# Crystals of space group P2/m that contain sulfur, with calculated lattice parameter b and minimum optical phonon frequency

For 15 crystals of space group P2/m that contain sulfur, the lattice parameter b and minimum optical phonon frequency were calculated with PBE+D3(BJ), using the unnamed plane-wave code. The results are given in the following table.

```
crystal    b (Å)  min. optical phonon at Γ (cm⁻¹)
PtSnS4     3.632                            100.7
PtReS4     3.316                            100.0
PtSnSe2S2  3.735                             93.2
GeSeS      3.507                             85.8
SnSeS      3.756                             63.7
Bi4Te3S3   4.190                             30.3
ZrHf2TiS8  3.562                             23.8
Sb4Te3S3   4.080                            -25.1
NbSbS4     3.554                            -25.2
In4Te3S3   3.969                            -82.7
HfPtSe2S2  3.667                            -89.2
In4Se3S3   3.889                           -103.0
As4Te3S3   3.828                           -115.5
ZrPtSe2S2  3.685                           -124.2
TiPtS4     3.479                           -202.8
```

A plot of the minimum optical phonon frequency against the lattice parameter b for these crystals would show no clear trend. The highest minimum optical phonon frequency in the table is that of PtSnS4, at 100.7 cm⁻¹, and the lowest is that of TiPtS4, at -202.8 cm⁻¹. Along As4Te3S3 -115.5 cm⁻¹, Sb4Te3S3 -25.1 cm⁻¹, Bi4Te3S3 30.3 cm⁻¹, where a single element moves down its group, the minimum optical phonon frequency increases from each member to the next.

In the table below, a negative phonon frequency denotes an imaginary frequency. Such a value indicates that the structure is not stable in this form. Not all of these crystals are known to be obtainable. Such calculations cannot decide this, and some exist only in calculation.